**Crystals that contain zirconium: calculated density of states near the Fermi level, density and volume per atom**

This table contains 8 crystals that contain zirconium. Their density of states near the Fermi level, density and volume per atom were computed in Quantum ESPRESSO with PBEsol.

```
crystal             DOS within 0.2 eV of the Fermi level (states/eV per atom)  density (g/cm³)  volume per atom (Å³)
ZrHf4N5 (Immm)                                                            0.3           12.690                11.453
ZrHfN2 (R-3m)                                                             0.3           10.665                11.589
ZrHf (R-3m)                                                               1.4           10.211                21.931
Zr4HfN5 (I4/m)                                                            0.3            8.703                11.704
ZrCd3 (Cu3Au type)                                                        0.8            8.676                20.501
Zr2HfTi2N5 (R-3m)                                                         0.4            8.143                10.741
ZrH2 (I4/mmm)                                                             0.2            5.791                 8.912
YZr (WC type)                                                             1.5            5.744                26.036
```

For YZr a density of states near the Fermi level of 1.5 states/eV per atom was obtained, the highest in the set, and for ZrH2 one of 0.2 states/eV per atom, the lowest. A tendency is seen for the density of states near the Fermi level to rise with the volume per atom: a larger volume per atom mostly goes with a higher density of states near the Fermi level. Against the trend, a larger volume per atom is found for ZrHfN2 than for Zr2HfTi2N5 (11.589 Å³ and 10.741 Å³), whereas the density of states near the Fermi level of ZrHfN2 is lower: 0.3 states/eV per atom, compared with 0.4 states/eV per atom. Among the crystals, 4 contain nitrogen. Their mean density of states near the Fermi level is 0.3 states/eV per atom, against 1.0 states/eV per atom for the remainder.